### Crystals with the cubic perovskite structure that contain oxygen: bulk modulus and lattice parameter a

Here we have 10 crystals with the cubic perovskite structure that contain oxygen. For each one, the bulk modulus and lattice parameter a were calculated with PET-MAD-S 1.6 in UPET.

```
crystal  bulk modulus (GPa)  a (Å)
SrZrO3                158.2   4.14
SrSnO3                160.5   4.06
SnPbO3                166.0   4.08
PbZrO3                169.2   4.16
BaNbO3                169.6   4.10
SrMoO3                172.6   3.97
SrTiO3                175.6   3.91
PbTiO3                176.0   3.93
NaMoO3                180.8   3.86
SrGeO3                187.3   3.81
```

SrGeO3 has the highest bulk modulus here, 187.3 GPa. SrZrO3 has the lowest, 158.2 GPa. Now compare the bulk modulus with the lattice parameter a. Crystals whose bulk modulus is higher mostly have a smaller lattice parameter a. This is a tendency, not a strict rule. Compare PbZrO3 with SrSnO3. The bulk modulus is 169.2 GPa for PbZrO3 and 160.5 GPa for SrSnO3. The lattice parameter a is 4.16 Å for PbZrO3 and 4.06 Å for SrSnO3. So here the trend breaks, since the lattice parameter a of PbZrO3 is larger.